We list 19 hydrogen interstitials in the table below. Each row shows the defect formation energy and maximum shift of a host atom of one crystal. These values were computed with MACE-MPA-0 in MACE.

| crystal | crystal structure | defect | defect formation energy (eV) | max. shift of a host atom (Å) |
|---|---|---|---|---|
| InGaZnO4 | R3m | H interstitial, cell of 29 atoms | 0.37 | 0.380 |
| RbLuO2 | R-3m | H interstitial, cell of 29 atoms | 0.48 | 0.143 |
| Ge | diamond | H interstitial, cell of 33 atoms | 1.16 | 0.451 |
| HfTiO4 | C2/m | H interstitial, cell of 37 atoms | -0.26 | 0.335 |
| ZrSnS4 | Imma | H interstitial, cell of 25 atoms | -0.29 | 0.222 |
| AlNi | CsCl type | H interstitial, cell of 33 atoms | 0.71 | 0.142 |
| TiTaRu2 | Heusler | H interstitial, cell of 33 atoms | 0.40 | 0.203 |
| Sc2SnPbO6 | R3 | H interstitial, cell of 31 atoms | 0.13 | 0.487 |
| Ti | fcc | H interstitial, cell of 28 atoms | -0.72 | 0.016 |
| Sc2PBr3 | P4/mmm | H interstitial, cell of 25 atoms | -0.69 | 0.136 |
| ReB2 | P6_3/mmc | H interstitial, cell of 25 atoms | 0.78 | 0.033 |
| Al4GeO8 | C2/m | H interstitial, cell of 27 atoms | 0.49 | 0.183 |
| Ba2ZrTiO6 | P4mm | H interstitial, cell of 31 atoms | 0.33 | 0.463 |
| HfCdO3 | Cm | H interstitial, cell of 31 atoms | 0.35 | 0.701 |
| Ge4PbO9 | C2 | H interstitial, cell of 29 atoms | -0.54 | 0.347 |
| Cs3Sb2Br9 | P-3m1 | H interstitial, cell of 29 atoms | 0.74 | 0.634 |
| BaPbO3 | Imma | H interstitial, cell of 31 atoms | -1.23 | 0.639 |
| Sr2Zr7O16 | R-3 | H interstitial, cell of 26 atoms | 0.62 | 0.208 |
| ZnSe | I-4m2 | H interstitial, +1.2% biaxial strain in the (001) plane, cell of 33 atoms | 1.43 | 0.683 |

Sorting these crystals by maximum shift of a host atom gives no clear pattern in the defect formation energy. Among these crystals, the maximum shift of a host atom is largest for the H interstitial in HfCdO3 (0.701 Å). It is smallest for the H interstitial in Ti (0.016 Å). The maximum shift of a host atom is almost equal for the H interstitial in Cs3Sb2Br9 (0.634 Å) and the H interstitial in BaPbO3 (0.639 Å). The defect formation energy is not. It is 0.74 eV for the H interstitial in Cs3Sb2Br9 and -1.23 eV for the H interstitial in BaPbO3.

These defects are uncharged. Their energies refer to atoms exchanged with the pure elements.